The following table gives mean nearest-neighbour distance, density of states near the Fermi level and density for 8 crystals that contain palladium, as calculated by VASP at the PBE+D3(BJ) level.

| crystal | structure | mean nearest-neighbour distance (Å) | DOS within 0.2 eV of the Fermi level (states/eV per atom) | density (g/cm³) |
|---|---|---|---|---|
| Nb2PdS3O3 | Cm | 2.1629 | 0.13 | 5.125 |
| Y2AlPd3I2 | I-4m2 | 2.8262 | 0.40 | 6.430 |
| AlPd3Bi2Cl2 | I-4m2 | 2.6991 | 0.32 | 7.958 |
| AlPd3Bi2Br2 | I-4m2 | 2.7658 | 0.32 | 8.395 |
| AlPd4RuI2 | I4/mmm | 2.7068 | 0.84 | 8.536 |
| AlPd3Bi2I2 | I-4m2 | 2.8337 | 0.39 | 8.618 |
| ScPd5I2 | I4/mmm | 2.7351 | 0.44 | 8.633 |
| PdPtTe2Se2 | Pm | 2.6004 | 0.43 | 9.142 |

A higher density of states near the Fermi level mostly goes with a higher density. The tendency does not hold for Y2AlPd3I2 compared with AlPd3Bi2Br2. Although Y2AlPd3I2 has the higher density of states near the Fermi level (0.40 states/eV per atom, against 0.32 states/eV per atom for AlPd3Bi2Br2), its density of 6.430 g/cm³ is lower than the 8.395 g/cm³ of AlPd3Bi2Br2. The largest value of density belongs to PdPtTe2Se2 (9.142 g/cm³), the smallest to Nb2PdS3O3 (5.125 g/cm³).